### Table of surface energy relative to the bulk and H2, band gap and electron affinity for films that contain germanium

The following table covers 8 films that contain germanium. Their surface energy relative to the bulk and H2, band gap and electron affinity are not measured values but results of r2SCAN calculations that I carried out with GPAW 26.7.0.

| crystal | crystal structure | film | surface energy against bulk and H2 (J/m²) | band gap (eV) | electron affinity (eV) |
|---|---|---|---|---|---|
| SiGe(010) | Ama2 | 11.1 Å, H-capped | 0.6 | 1.35 | 3.59 |
| GeSn(10-10) | wurtzite | 7.5 Å, H-capped | 0.4 | 1.06 | 3.58 |
| Ge3Sn(11-20) | R3m | 8.3 Å, H-capped | 0.3 | 1.03 | 3.54 |
| SiGe2(001) | C2/c | 9.7 Å, H-capped | 0.2 | 1.23 | 3.48 |
| Si2Ge3Sn(100) | I-4m2 | 8.1 Å, H-capped | 0.3 | 1.07 | 3.40 |
| Si3GeSn2(11-20) | P3m1 | 6.1 Å, H-capped | 0.1 | 1.60 | 3.31 |
| SiGe3(11-20) | R3m | 7.9 Å, H-capped | 0.3 | 1.44 | 3.20 |
| GeSiC2(100) | P-4m2 | 4.7 Å, H-capped | -0.2 | 3.10 | 1.97 |

Crystals with a higher surface energy relative to the bulk and H2 mostly have a larger electron affinity as well. SiGe3(11-20) does not fit this tendency: its surface energy relative to the bulk and H2 is higher than that of SiGe2(001) (0.3 J/m² against 0.2 J/m²), yet its electron affinity is smaller (3.20 eV against 3.48 eV). The electron affinity is largest for SiGe(010) and smallest for GeSiC2(100), with values of 3.59 eV and 1.97 eV.